**Change in volume per atom and density of states near the Fermi level of cobalt-doped crystals that contain iron**

Let's start with the table. It has 7 cobalt-doped crystals that contain iron, and the change in volume per atom and density of states near the Fermi level for each come from calculations with PBE in VASP.

```
crystal,crystal structure,defect,change in volume (%),DOS within 0.4 eV of the Fermi level (states/eV per atom)
FeNiB2,Amm2,"Co-doped, cell of 24 atoms",-0.471,0.5
Fe,bcc,"Co-doped, cell of 32 atoms",0.342,0.9
FePd,R-3m,"Co-doped, cell of 32 atoms",-0.230,1.0
FeB4,Pnnm,"Co-doped, cell of 40 atoms",0.048,0.4
LaFeSi,P4/nmm,"Co-doped, cell of 24 atoms",-0.083,0.8
FeNiSi4,R-3m,"Co-doped, cell of 24 atoms",-0.169,0.4
FePd3,Cu3Au type,"Co-doped, cell of 32 atoms",-0.200,1.1
```

For change in volume per atom and density of states near the Fermi level, there's no clear pattern across the table. Among these crystals, Co-doped Fe has the largest change in volume per atom, 0.342 %, while Co-doped FeNiB2 has the smallest, −0.471 %.